For this exercise we computed the shear modulus, lattice parameter a and Debye temperature of 17 crystals with the zinc-blende structure with PBEsol, using Quantum ESPRESSO, and collected the results in the following table.

```
crystal  shear modulus (GPa)  a (Å)  elastic Debye temperature (K)
SiC                      187  4.356                        1146.71
BP                       163  4.521                        1064.88
GeC                      152  4.564                         728.26
BeS                       66  4.839                         713.86
FeN                       79  4.173                         565.53
TiC                       34  4.685                         426.85
AlAs                      40  5.674                         381.79
ZnS                       35  5.351                         356.02
SiSn                      38  5.986                         320.79
LiCl                       8  5.440                         263.90
CdS                       18  5.835                         219.13
CuBr                      12  5.580                         179.30
CdTe                      14  6.502                         160.16
HgSe                      14  6.126                         143.70
AuI                        7  6.369                          95.52
CsF                        2  6.492                          82.63
AgCl                       2  5.888                          81.62
```

A mean shear modulus of 124 GPa is found for the 3 crystals that contain carbon, against 36 GPa for all the others. On the whole, the shear modulus rises along with the Debye temperature: where the Debye temperature is higher, the shear modulus is usually higher too. Not every pair follows the trend. Compare LiCl and CdTe: the Debye temperature is 263.90 K for LiCl and 160.16 K for CdTe, while the shear modulus is 8 GPa and 14 GPa, so here the shear modulus is lower for the crystal whose Debye temperature is higher. Compare also TiC with SiSn. Although TiC has the higher Debye temperature, 426.85 K as opposed to 320.79 K, the shear modulus of TiC is lower: 34 GPa against 38 GPa for SiSn.